Calculated volume per atom, minimum optical phonon frequency, maximum zone-centre phonon frequency without LO shift and minimum direct gap for crystals of three elements

Calculated values of volume per atom, minimum optical phonon frequency, maximum zone-centre phonon frequency without LO shift and minimum direct gap follow for 6 crystals of three elements. Method: r2SCAN. Program: GPAW 26.7.0.

```
crystal	structure	volume per atom (Å³)	min. optical phonon at Γ (cm⁻¹)	max. phonon at Γ, no LO shift (cm⁻¹)	minimum direct gap (eV)
RbKAu2	Heusler	32.45	34	99.2	1.642
CsNa2As	Heusler	28.74	68	134.0	1.186
Ga3AlAs4	I-42m	22.91	86	361.4	1.339
Ga3AlAs4	P-43m	22.91	81	360.4	1.300
ScAl3C3	P6_3/mmc	11.62	56	841.4	1.751
MgTiO3	cubic perovskite	11.10	-257	645.5	3.087
```

The minimum direct gap of MgTiO3 is the largest in the set (3.087 eV). The minimum direct gap of CsNa2As is the smallest (1.186 eV). In most cases, a higher minimum optical phonon frequency goes with a smaller minimum direct gap. An exception: Ga3AlAs4 (I-42m) has a higher minimum optical phonon frequency than CsNa2As (86 cm⁻¹, 68 cm⁻¹), but a larger minimum direct gap (1.339 eV, 1.186 eV). For crystals that contain arsenic (3 of them), the average minimum direct gap is 1.275 eV. For the others it is 2.160 eV. Read negative values as imaginary frequencies. Any such value means this form of the structure is not stable.